The following table gathers calculated density of states near the Fermi level and work function for 6 films with (10-10) faces. The calculations were performed in CP2K at the rev-vdW-DF2 level. Before these calculations, the structures were relaxed using r2SCAN.

| crystal | crystal structure | film | DOS within 0.2 eV of the Fermi level (states/eV per atom) | work function (eV) |
|---|---|---|---|---|
| CoS(10-10) | NiAs type | 5.7 Å | 1.08 | 5.3 |
| Hf(10-10) | hcp | 16.4 Å | 1.08 | 4.1 |
| ScAgGe(10-10) | P-62m | 9.8 Å | 0.58 | 4.5 |
| BaAu5(10-10) | P6/mmm | 16.0 Å | 0.38 | 4.8 |
| HfN(10-10) | NiAs type | 10.8 Å | 0.38 | 3.8 |
| Ta5NbN6(10-10) | P-62m | 9.0 Å | 0.36 | 5.0 |

No crystal in the table exceeds CoS(10-10) in work function (5.3 eV), and none falls below HfN(10-10) (3.8 eV). Knowing the density of states near the Fermi level of a crystal in this set would tell one little about its work function.